## Computed formation energy, mean nearest-neighbour distance and density of states near the Fermi level for crystals of space group P4/nmm that contain arsenic

The table lists the formation energy, mean nearest-neighbour distance and density of states near the Fermi level of 8 crystals of space group P4/nmm that contain arsenic. All values come from calculations with PBE in GPAW 26.7.0.

| crystal | formation energy (eV/atom) | mean nearest-neighbour distance (Å) | DOS within 0.2 eV of the Fermi level (states/eV per atom) |
|---|---|---|---|
| Fe2As | −0.0510 | 2.413 | 0.90 |
| LiCoAs | −0.4880 | 2.468 | 0.77 |
| MnWAs | 0.1597 | 2.485 | 0.99 |
| Cu2As | 0.0187 | 2.490 | 0.36 |
| MoSiAs | −0.2606 | 2.574 | 0.60 |
| TaSiAs | −0.5085 | 2.623 | 0.26 |
| LaIr2As2 | −0.7650 | 2.651 | 0.57 |
| Pd2PbAs2 | −0.2500 | 2.695 | 0.45 |

The mean nearest-neighbour distance and the density of states near the Fermi level mostly run in opposite directions: a larger mean nearest-neighbour distance usually comes with a lower density of states near the Fermi level. LaIr2As2 runs against this trend. Its mean nearest-neighbour distance is larger than that of Cu2As (2.651 Å against 2.490 Å), yet its density of states near the Fermi level is higher (0.57 states/eV per atom against 0.36 states/eV per atom). MnWAs and Cu2As have nearly the same mean nearest-neighbour distance (2.485 Å and 2.490 Å) but clearly different densities of states near the Fermi level (0.99 states/eV per atom and 0.36 states/eV per atom). At 2.695 Å, the mean nearest-neighbour distance of Pd2PbAs2 is the largest in the table. The smallest mean nearest-neighbour distance belongs to Fe2As, with 2.413 Å.